Here we look at 7 crystals of space group P-4m2. Their minimum direct gaps were calculated with LDA, using GPAW, and are given in the table. We did not relax the structures in this step. They had already been relaxed with PBE. Unlike the other columns, the mean atomic mass is taken from the formula and not from the calculations.

| crystal | mean atomic mass (u) | minimum direct gap (eV) |
|---|---|---|
| MgCdTe2 | 98 | 1.12 |
| TaBiO4 | 76 | 1.33 |
| LuTaO4 | 70 | 2.59 |
| AlInP2 | 51 | 1.39 |
| HfTiO4 | 48 | 2.34 |
| ZrGeO4 | 38 | 0.80 |
| ScNbO4 | 34 | 2.08 |

We looked for a link between the minimum direct gap and the mean atomic mass, but in this table there is no clear one. Looking at the minimum direct gap, the two ends are LuTaO4 (2.59 eV) and ZrGeO4 (0.80 eV).